# Calculated minimum direct gap, mean nearest-neighbour distance, formation energy and density of crystals that contain strontium

Listed are 19 crystals that contain strontium with their minimum direct gap, mean nearest-neighbour distance, formation energy and density, as calculated with r2SCAN in VASP.

| crystal | minimum direct gap (eV) | mean nearest-neighbour distance (Å) | formation energy (eV/atom) | density (g/cm³) |
|---|---|---|---|---|
| SrBi2S6 (P-31m) | 0.38 | 2.67 | -0.389 | 4.57 |
| CsSr2AsCl2 (P-6m2) | 0.71 | 3.21 | -1.945 | 3.64 |
| SrCa2PN (P4/mmm) | 0.71 | 2.60 | -1.125 | 3.12 |
| SrZn2As2 (P-3m1) | 0.72 | 2.66 | -0.817 | 5.45 |
| SrPbO3 (P6_3mc) | 1.82 | 2.24 | -1.679 | 6.12 |
| SrSn6N8 (Imm2) | 2.06 | 2.07 | 0.037 | 5.42 |
| SrAl2B2Se7 (R32) | 2.33 | 2.12 | -0.752 | 3.17 |
| SrTi2SnO6 (P4mm) | 2.50 | 2.01 | -2.944 | 5.34 |
| SrCaOsH6 (F-43m) | 2.92 | 1.92 | -0.683 | 5.24 |
| SrCaZrTiO6 (F-43m) | 2.94 | 2.13 | -3.490 | 4.68 |
| Sr3WO6 (R-3) | 3.65 | 2.10 | -2.998 | 5.59 |
| Ba3SrZr2O8 (Amm2) | 3.71 | 2.24 | -3.426 | 5.79 |
| SrLaAlO4 (I4mm) | 3.74 | 2.09 | -3.504 | 5.95 |
| BaSrZr2O6 (Fm-3m) | 3.79 | 2.26 | -3.622 | 5.73 |
| Ba3SrNb2O9 (P6_3/mmc) | 3.93 | 2.16 | -3.223 | 5.52 |
| BaSrZr2O6 (Cmmm) | 3.95 | 2.23 | -3.628 | 5.77 |
| SrGaBO4 (Pnma) | 4.42 | 1.67 | -2.703 | 4.72 |
| Ba3SrTa2O9 (P6_3/mmc) | 4.44 | 2.16 | -3.292 | 6.67 |
| K2SrC2O6 (R-3m) | 4.51 | 1.69 | -2.180 | 2.89 |

In most cases the formation energy is lower where the minimum direct gap is larger. The tendency does not hold for K2SrC2O6 and SrCaZrTiO6: the minimum direct gap of K2SrC2O6 is larger (4.51 eV against 2.94 eV), while its formation energy is higher (-2.180 eV/atom against -3.490 eV/atom). SrCaOsH6 and CsSr2AsCl2 also depart from the tendency: SrCaOsH6 has the larger minimum direct gap (2.92 eV against 0.71 eV), yet its formation energy is higher (-0.683 eV/atom against -1.945 eV/atom). The minimum direct gap of SrCaOsH6 (2.92 eV) is close to that of SrCaZrTiO6 (2.94 eV), while the formation energy is -0.683 eV/atom and -3.490 eV/atom respectively.